**Lattice parameter a and elastic constant C13 of crystals of space group R3m that contain silver**

Below are lattice parameter a and elastic constant C13 for 10 crystals of space group R3m that contain silver. Every value is a calculated result. The calculations used EAM and were run in LAMMPS 22 Jul 2025.

```
crystal   a (Å)  C13 (GPa)
TiAl2Ag   2.888         58
Ti2Cu2Ag  2.841         63
AlCu2Ag2  2.799         79
AlCu2Ag   2.767         85
CoCuAg2   2.762         87
CoNi3Ag4  2.749         89
Cu4Ag3Pt  2.741         83
Cu2AgPt   2.699         94
NiCu2Ag   2.677         86
Co2CuAg   2.659         94
```

In this table, a larger lattice parameter a tends to go with a lower elastic constant C13. The tendency has exceptions. Compare CoCuAg2 with Cu4Ag3Pt. The lattice parameter a is 2.762 Å for CoCuAg2 and 2.741 Å for Cu4Ag3Pt, so it is larger for CoCuAg2. The elastic constant C13 is 87 GPa for CoCuAg2 and 83 GPa for Cu4Ag3Pt, which is higher for CoCuAg2. The largest lattice parameter a in the table is that of TiAl2Ag, 2.888 Å. The smallest is that of Co2CuAg, 2.659 Å. Consider the 3 crystals that contain aluminium. Their lattice parameter a averages 2.818 Å. The remaining crystals average 2.733 Å.